# Table of density and volume per atom for crystals of space group C2/m

The density and volume per atom shown here for 13 crystals of space group C2/m are calculated values. SIESTA 5.4.2 was used, with revPBE as the method. No calculation is needed for the mean atomic mass, which is given by the formula.

\begin{tabular}{lrrr}
\hline
crystal & density (g/cm³) & volume per atom (Å³) & mean atomic mass (u) \\
\hline
Ti2NiS4 & 4.013 & 16.71 & 40 \\
NbAlO4 & 4.152 & 12.26 & 31 \\
Y2AlSi2Sn & 4.869 & 21.58 & 63 \\
Co2NiRuSi8 & 5.042 & 13.79 & 42 \\
Mg3ZnCd2O6 & 5.557 & 11.43 & 38 \\
ZnFeO2 & 6.166 & 10.32 & 38 \\
FeNiO2 & 6.171 & 9.86 & 37 \\
Sr2HfTiN4 & 6.784 & 14.00 & 57 \\
Cd5Te4Se & 6.819 & 28.04 & 115 \\
Zr5C2N3 & 6.834 & 12.69 & 52 \\
Sr2HfSnN4 & 7.245 & 15.14 & 66 \\
Hf4ZnSn & 11.637 & 21.36 & 150 \\
Ta4Co7Ag & 12.689 & 13.57 & 104 \\
\hline
\end{tabular}

For Cd5Te4Se, a volume per atom of 28.04 Å³ is calculated, which is the largest in the table. The smallest volume per atom is that of FeNiO2, 9.86 Å³. Crystals with a larger volume per atom tend to have a higher mean atomic mass as well.

Ti2NiS4 and Ta4Co7Ag go against this. Although the volume per atom of Ti2NiS4 (16.71 Å³) is larger than that of Ta4Co7Ag (13.57 Å³), a lower mean atomic mass is obtained for Ti2NiS4: 40 u against 104 u. A further exception is seen for NbAlO4 and ZnFeO2, where NbAlO4 has the larger volume per atom (12.26 Å³ vs. 10.32 Å³) while its mean atomic mass, 31 u, is lower than that of ZnFeO2, 38 u. A mean volume per atom of 10.97 Å³ is found for the 4 crystals that contain oxygen, compared with 17.43 Å³ for the rest.